# Computed values of effective electron mass and band gap for crystals that contain oxygen

For 10 crystals that contain oxygen, the effective electron mass and band gap were calculated with LDA (VWN) using FLEUR. The results are collected in the following table. The structures used here are those obtained from a relaxation with r2SCAN. Unlike the other columns, the mean atomic mass is not obtained from the calculations but from the composition.

| crystal | electron mass (mₑ) | band gap (eV) | mean atomic mass (u) |
|---|---|---|---|
| ZrO2 (fluorite) | 0.769 | 3.24 | 41 |
| TiO2 (fluorite) | 0.706 | 1.02 | 27 |
| Sr2I2O (Cmmm) | 0.647 | 2.31 | 89 |
| Sr2Cl2O (Cmmm) | 0.516 | 3.24 | 52 |
| Ca3ZnO4 (R-3m) | 0.450 | 3.12 | 31 |
| YAlO3 (cubic perovskite) | 0.447 | 2.79 | 33 |
| HfZnO3 (R-3) | 0.396 | 3.86 | 58 |
| Si3SnO8 (C2/m) | 0.389 | 3.40 | 28 |
| Ba2MgTeO6 (Fm-3m) | 0.336 | 2.06 | 52 |
| Ca3ZnO4 (Pm-3m) | 0.188 | 1.03 | 31 |

For these crystals, knowing the effective electron mass gives little indication of the mean atomic mass. HfZnO3 and Si3SnO8 have nearly the same effective electron mass (0.396 mₑ and 0.389 mₑ) but clearly different values of the mean atomic mass (58 u and 28 u). The effective electron mass ranges from 0.188 mₑ for Ca3ZnO4 (Pm-3m) to 0.769 mₑ for ZrO2.

The band gaps from LDA (VWN) should be read with the usual reservation that they are typically smaller than those measured.